Calculated mean nearest-neighbour distance and c-axis product of resistivity and mean free path for crystals that contain silver

The table lists the mean nearest-neighbour distance and c-axis product of resistivity and mean free path of 10 crystals that contain silver, calculated with r2SCAN in VASP 6.6.1.

| crystal | mean nearest-neighbour distance (Å) | c-axis product of resistivity and mean free path (×10⁻¹⁶ Ω m²) |
|---|---|---|
| InAg2Au (P4/mmm) | 2.900 | 10.685 |
| InCu2Ag (P-6m2) | 2.535 | 10.964 |
| Sc2GaAg (P4/mmm) | 2.935 | 12.471 |
| CuAgSn2 (P3m1) | 2.751 | 8.683 |
| AgAu2Sn (P-6m2) | 2.780 | 8.788 |
| AgAu5 (R32) | 2.887 | 10.296 |
| TiAl2Ag (P3m1) | 2.795 | 14.747 |
| TiIn2Ag (P3m1) | 2.944 | 70.903 |
| AgPd2Sn (P-6m2) | 2.703 | 16.228 |
| TiAg3 (P4/mmm) | 2.855 | 13.017 |

Compared crystal by crystal, mean nearest-neighbour distance and c-axis product of resistivity and mean free path follow no recognizable pattern. The mean nearest-neighbour distance hardly separates Sc2GaAg (2.935 Å) from TiIn2Ag (2.944 Å), while the c-axis product of resistivity and mean free path does, with 12.471 ×10⁻¹⁶ Ω m² against 70.903 ×10⁻¹⁶ Ω m².